**Distance to the site's neighbours and substitution energy of point defects in crystals that contain arsenic**

Using MACE, I obtained the distance to the site's neighbours and substitution energy of 11 point defects in crystals that contain arsenic at the MACE-MPA-0 level. These calculated values are listed in the table.

| crystal | crystal structure | defect | mean distance to neighbours (Å) | substitution energy (eV) |
|---|---|---|---|---|
| CuPtAsS2 | Cmc2_1 | Ni-doped, cell of 30 atoms | 2.41 | 0.68 |
| BeCdSn2As4 | I-42m | Mg-doped, cell of 40 atoms | 2.59 | -0.35 |
| Ga2In3As2P3 | R3m | Pb-doped, cell of 30 atoms | 2.71 | 1.22 |
| SnAsSe3 | – | In-doped, sheet, cell of 30 atoms | 2.82 | -1.10 |
| Al5GaAs6 | Cm | Si-doped, cell of 36 atoms | 2.45 | 1.59 |
| Cu3AsS4 | I-42m | Bi-doped, cell of 32 atoms | 2.72 | 0.89 |
| AlGaSbAs | Pmm2 | Pb-doped, cell of 32 atoms | 2.83 | 1.04 |
| CdAs2 | I4_122 | Sc-doped, cell of 24 atoms | 2.71 | -1.17 |
| Ti4Co4SbAs3 | P-43m | Sc-doped, cell of 24 atoms | 2.57 | -0.32 |
| GaIn2As2P | Imm2 | Cd-doped, cell of 30 atoms | 2.65 | 0.28 |
| ZrPd7As2 | I4/mmm | Nb-doped, cell of 50 atoms | 2.82 | 1.78 |

The distance to the site's neighbours ranges from 2.41 Å for Ni-doped CuPtAsS2 to 2.83 Å for Pb-doped AlGaSbAs. In this table I find no clear relation between the distance to the site's neighbours and the substitution energy. The reported defect energies apply to neutral defects and use the pure elements as the source and sink of atoms.